Calculated Debye temperature, longitudinal speed of sound, shear modulus and Poisson's ratio for crystals that contain oxygen

Here are 8 crystals that contain oxygen. The Debye temperature, longitudinal speed of sound, shear modulus and Poisson's ratio in each row come from PET-OMat-S calculations run in UPET.

| crystal | structure | elastic Debye temperature (K) | longitudinal speed of sound (km/s) | shear modulus (GPa) | Poisson's ratio |
|---|---|---|---|---|---|
| MgZnO2 | P4/nmm | 625 | 7.25 | 83.62 | 0.273 |
| Ca2HfPtO6 | C2/m | 430 | 5.54 | 66.32 | 0.296 |
| ZnCdO2 | P4/mmm | 376 | 5.29 | 47.76 | 0.344 |
| BaZrO3 | cubic perovskite | 519 | 6.68 | 91.49 | 0.243 |
| SnPbO3 | cubic perovskite | 411 | 5.32 | 79.09 | 0.268 |
| HfVO4 | Pc | 529 | 6.61 | 92.45 | 0.302 |
| TaRuO4 | Cmmm | 442 | 6.14 | 74.14 | 0.345 |
| Li8V2SbAsO12 | C2 | 547 | 6.28 | 48.66 | 0.279 |

The shear modulus ranges from 47.76 GPa for ZnCdO2 up to 92.45 GPa for HfVO4. Crystals with a higher longitudinal speed of sound mostly have a higher shear modulus too. Li8V2SbAsO12 and SnPbO3 go against this. Li8V2SbAsO12 has the higher longitudinal speed of sound, 6.28 km/s to 5.32 km/s, while its shear modulus of 48.66 GPa is lower than the 79.09 GPa of SnPbO3. Same longitudinal speed of sound within a small margin, 5.29 km/s for ZnCdO2 and 5.32 km/s for SnPbO3, but a clear gap in shear modulus: 47.76 GPa and 79.09 GPa.